Here are 15 carbon-doped crystals, each with its substitution energy and maximum gap near the Fermi level. None of these numbers is measured. They come from PBEsol calculations that I ran in GPAW.

```
crystal   crystal structure                                                              defect  substitution energy (eV)  max. gap near the Fermi level (eV)
Ge3N4                 I-43d                                           C-doped, cell of 28 atoms                     2.460                               0.705
VF2                P4_2/mnm  C-doped, +0.5% biaxial strain in the (001) plane, cell of 24 atoms                     4.568                               0.406
Al4As3P                Pmm2  C-doped, −2.4% biaxial strain in the (001) plane, cell of 32 atoms                     2.087                               0.872
Ga3AlAs4               P3m1                                           C-doped, cell of 32 atoms                     2.755                               0.409
Si3Ge3N8                 C2                                           C-doped, cell of 28 atoms                     2.926                               1.555
Y2PF3                  Cmmm                                           C-doped, cell of 24 atoms                     3.750                               0.797
ScInN2               P4/mmm                                           C-doped, cell of 32 atoms                     3.564                               0.212
Ca3BN3               P4/mmm                                           C-doped, cell of 28 atoms                     3.234                               1.158
BaLiP                 P-62m                                           C-doped, cell of 27 atoms                     5.271                               0.877
ScAl5N6                  Cm                                           C-doped, cell of 36 atoms                     4.572                               3.068
Ge2TeS                   Cm                                           C-doped, cell of 36 atoms                     4.249                               0.211
HfO2               P4_2/mnm                                           C-doped, cell of 24 atoms                     9.454                               1.314
CaCd2P2               P-3m1                                           C-doped, cell of 30 atoms                     3.828                               0.787
Si2GeN4                Imma                                           C-doped, cell of 28 atoms                     3.839                               1.245
B12AsP                  R3m                                           C-doped, cell of 56 atoms                     2.836                               2.213
```

The substitution energy tells me little about the maximum gap near the Fermi level here. The two do not seem to be related in any clear way. These are neutral defects, with energies counted for atoms exchanged with the pure elements.